Below are calculated substitution energy, distance to the site's neighbours and change in volume per atom for 15 silicon-doped crystals. The values come from HSE06 calculations run in the unnamed plane-wave code.

```
crystal    crystal structure                      defect  substitution energy (eV)  mean distance to neighbours (Å)  change in volume (%)
Al6C3N2                 R-3m  Si-doped, cell of 44 atoms                      5.10                             2.24                  3.39
Zr5Ge3              P6_3/mcm  Si-doped, cell of 32 atoms                     -0.02                             2.93                 -0.25
GaTe               rock salt  Si-doped, cell of 54 atoms                      1.09                             2.87                 -0.15
Al3Cu2                 P-3m1  Si-doped, cell of 30 atoms                      1.06                             2.48                 -0.02
In8As5N3               I-4m2  Si-doped, cell of 32 atoms                      1.71                             2.58                 -0.22
Sc4GaPt3                R-3m  Si-doped, cell of 32 atoms                      0.21                             3.03                 -0.34
TiN                rock salt  Si-doped, cell of 54 atoms                      3.67                             1.94                 -0.61
InAs               rock salt  Si-doped, cell of 32 atoms                      1.33                             2.85                  0.02
Ti8C5                   R-3m  Si-doped, cell of 26 atoms                      4.10                             2.30                  3.88
AlPt                   P2_13  Si-doped, cell of 32 atoms                      0.95                             2.56                 -0.27
Ti4Co7Ge6              Im-3m  Si-doped, cell of 34 atoms                     -0.70                             2.28                 -0.51
RuO2                P4_2/mnm  Si-doped, cell of 24 atoms                      5.71                             2.19                  5.10
Pd                       fcc  Si-doped, cell of 27 atoms                     -2.67                             2.70                 -0.87
Rh                       fcc  Si-doped, cell of 27 atoms                     -1.94                             2.62                 -0.33
AlCo               CsCl type  Si-doped, cell of 32 atoms                      0.51                             2.38                 -0.68
```

- In the table, Si-doped Pd has the lowest substitution energy, -2.67 eV, and Si-doped RuO2 the highest, 5.71 eV.
- Where the change in volume per atom is larger, the substitution energy is usually higher too.
- Si-doped Zr5Ge3 and Si-doped TiN do not follow this: Si-doped Zr5Ge3 has the larger change in volume per atom (-0.25 % against -0.61 %), but its substitution energy is lower (-0.02 eV against 3.67 eV).
- The 3 crystals that contain nitrogen have a mean substitution energy of 3.49 eV. For the others, the mean is 0.80 eV.